Crystals that contain tungsten: density and volume per atom

Here we have calculated the density and volume per atom for 8 crystals that contain tungsten, using PBEsol as the method and VASP 6.6.1 as the program, and collected the results in a table. Keep in mind that this kind of calculation does not show whether all of these crystals can be made. Some of them are known only from theory.

```
crystal           density (g/cm³)  volume per atom (Å³)
WSe3 (P4/nmm)                5.23                33.387
IrW (Cmmm)                  20.93                14.916
BaSrW2O6 (Fm-3m)             8.90                12.848
Ta3Co7W3 (R3m)              15.08                12.768
Sr2NbWO6 (P4/m)              7.15                12.725
TiAlCo8W2 (P3m1)            10.93                11.568
Zr3NbWMoN6 (Cm)              9.04                11.181
WMoC2 (Pmm2)                12.30                10.250
```

Knowing the density of a crystal in this table does not tell us much about its volume per atom, since the two show no clear relation here. To find the density, we divide the mean atomic mass by the volume per atom. With the mass in u and the volume in Å³, this ratio is multiplied by 1.6605 to turn it into g/cm³. Reading down the column, we find that the volume per atom is largest for WSe3, at 33.387 Å³, and smallest for WMoC2, at 10.250 Å³.